The table below lists the elastic constant C44 and static permittivity of 14 crystals that contain indium, as calculated with PBE in VASP.

| crystal | C44 (GPa) | static relative permittivity |
|---|---|---|
| ScAl2InN4 (R-3m) | 122.0 | 32 |
| AlGaIn2O6 (P-6m2) | 97.1 | 12 |
| ScIn3O6 (R3) | 61.1 | 15 |
| LuGaIn2O6 (P-6m2) | 63.2 | 19 |
| GaInO3 (P6_3/mmc) | 87.5 | 13 |
| Al2Ga3InN6 (P-4m2) | 129.6 | 11 |
| GaInB2N4 (P-42m) | 143.2 | 15 |
| Al3Ga2InP6 (P31m) | 36.4 | 12 |
| MgAlInO4 (R3m) | 70.7 | 9 |
| AlIn3O6 (R3) | 65.6 | 14 |
| ScAl2InO6 (P-3m1) | 120.4 | 14 |
| Al5InP6 (P31m) | 35.4 | 11 |
| GaInBi2O6 (P-6m2) | 66.0 | 58 |
| AlInO3 (R32) | 75.6 | 14 |

Among these crystals, GaInBi2O6 has the highest static permittivity and MgAlInO4 the lowest. For these crystals, knowing the elastic constant C44 tells us little about the static permittivity.